A computational survey of density, Young's modulus and volume per atom in crystals that contain nickel

Using LAMMPS at the rigid-ion Morse level, we have calculated the density, Young's modulus and volume per atom of 9 crystals that contain nickel. The results are collected in the table below.

```
crystal      structure  density (g/cm³)  Young's modulus (GPa)  volume per atom (Å³)
NiSnO3             R3c             6.76                  255.4                 11.07
SrNiSi2O6         C2/c             4.22                  153.2                 11.74
TiCoNiSnO6          R3             5.78                  186.3                 10.92
MgTi2NiO6           R3             4.35                  209.7                 10.48
TiNi2SnO6           R3             5.83                  201.2                 10.81
TiZn3NiSiO8        R3m             5.44                  220.4                 10.00
TiNi4SiO8        F-43m             5.17                  227.4                 10.06
Zn5NiO6           P3m1             5.71                  104.8                 11.66
ZnNiO2              Cm             5.51                   99.1                 11.77
```

A larger volume per atom is, for the most part, accompanied by a lower Young's modulus. Comparing NiSnO3 with MgTi2NiO6 illustrates a departure from the trend. With a volume per atom of 11.07 Å³ against 10.48 Å³, NiSnO3 might be expected to follow the pattern, yet its Young's modulus of 255.4 GPa is higher than the 209.7 GPa found for MgTi2NiO6. The Young's modulus is highest for NiSnO3, at 255.4 GPa, and lowest for ZnNiO2, at 99.1 GPa. A mean Young's modulus of 141.4 GPa is obtained for the 3 crystals that contain zinc, as opposed to 205.5 GPa for the rest of the set.

Calculations of this sort leave open whether every crystal here can be made, and some remain purely theoretical.